This table collects calculated band gaps for 7 crystals that contain iodine, obtained with r2SCAN in GPAW. Keep in mind where the structures come from. They were relaxed earlier with LDA. The mean atomic mass is listed for reference. It was not computed. It is fixed by the formula.

| crystal | structure | band gap (eV) | mean atomic mass (u) |
|---|---|---|---|
| RbKIBr | R3m | 4.66 | 82.84 |
| CsPbI2Br | Pmmm | 2.36 | 134.76 |
| CsPbI2Br | P4/mmm | 1.36 | 134.76 |
| Sr2FeI6 | Fm-3m | 1.30 | 110.28 |
| CuSbI4 | P2/m | 0.67 | 115.48 |
| FePb2I6 | Fm-3m | 0.24 | 136.85 |
| LiAlPI | R3m | 0.00 | 47.95 |

Look at the band gap and mean atomic mass columns side by side. No clear trend appears in this set. The mean band gap is 2.79 eV for the 3 crystals that contain bromine. It is 0.55 eV for the others in the table. Start with the extremes. RbKIBr has the largest band gap in the table, at 4.66 eV. LiAlPI has the smallest, at 0.00 eV.